The table below lists the lattice parameter a and density of 7 crystals of space group P3m1, all calculated with HISS+SOC in the unnamed code.

| crystal | a (Å) | density (g/cm³) |
|---|---|---|
| WMoN2 | 2.9210 | 11.16 |
| AlIn3As4 | 4.2050 | 5.26 |
| TaWN2 | 3.0368 | 13.38 |
| AlWN2 | 2.9571 | 9.13 |
| NbVN2 | 3.0534 | 6.23 |
| AlIn3P4 | 4.0640 | 4.30 |
| AlIn3Sb4 | 4.5197 | 5.41 |

Broadly speaking, where the density is higher, the lattice parameter a is smaller. Not every pair follows this. The lattice parameter a of AlIn3Sb4 (4.5197 Å) is larger than that of AlIn3P4 (4.0640 Å), even though AlIn3Sb4 has a higher density, 5.41 g/cm³ against 4.30 g/cm³.